For this part of the report we calculated the density of states near the Fermi level and work function of 16 films with (100) faces using PBE in GPAW 26.7.0, and the results are collected in the table. For the crystal structures we relied on a previous relaxation done with PBEsol.

```
crystal	crystal structure	film	DOS within 0.2 eV of the Fermi level (states/eV per atom)	work function (eV)
Au2SnTe3(100)	Imm2	6.8 Å	0.299	4.445
BaPd2As2(100)	I4/mmm	4.4 Å	0.504	3.410
TaVP2(100)	Imm2	4.8 Å	1.080	4.618
NiPtSi2(100)	Pmn2_1	7.0 Å	0.405	4.842
ZrPtGe2(100)	Pmn2_1	8.2 Å	0.523	4.093
IrO2(100)	rutile	17.9 Å	0.653	6.120
Ti2Si3Ge(100)	C2	6.3 Å	0.631	4.223
Al2Cu3(100)	C2/m	7.1 Å	0.344	4.396
CuAuBi(100)	P4/nmm	4.2 Å	0.468	3.979
Cu2Pt(100)	I4/mmm	4.1 Å	0.706	4.877
Hf2GaSi(100)	Pmn2_1	7.4 Å	0.601	4.033
Pd2SiGe(100)	P2_1	14.8 Å	0.365	4.583
NbGeSb(100)	P4/nmm	5.5 Å	0.896	4.361
Ru2AsP(100)	Pmn2_1	8.0 Å	0.642	4.802
Ti2WSi3Ge3(100)	–	8 Å, Ge at the surface	0.540	4.680
CaLi2(100)	I4/mmm	5.7 Å	0.989	2.905
```

Comparing the density of states near the Fermi level with the work function does not show a clear pattern for these crystals.